For 9 crystals of four elements the table gives bulk modulus and band gap. The numbers were calculated with rVV10, run in the unnamed code.

| crystal | bulk modulus (GPa) | band gap (eV) |
|---|---|---|
| Sr2TiSnO6 (P4/mmm) | 159 | 1.88 |
| CrW2MoO12 (Cm) | 59 | 1.17 |
| PtSnSe2S2 (P3m1) | 44 | 0.00 |
| GeSnBi4S8 (C2/m) | 41 | 0.55 |
| Zn2SiGeSe6 (R3) | 40 | 0.00 |
| PtSnSe2S2 (C2/m) | 38 | 0.19 |
| WSnTeS3 (P2_1/m) | 33 | 0.00 |
| Hg3Sb2S2Cl8 (C2/m) | 28 | 2.62 |
| As2TeH4C (P2_1/c) | 8 | 1.11 |

In this table, bulk modulus and band gap show no clear relation. The highest bulk modulus belongs to Sr2TiSnO6, at 159 GPa, and the lowest bulk modulus to As2TeH4C, at 8 GPa.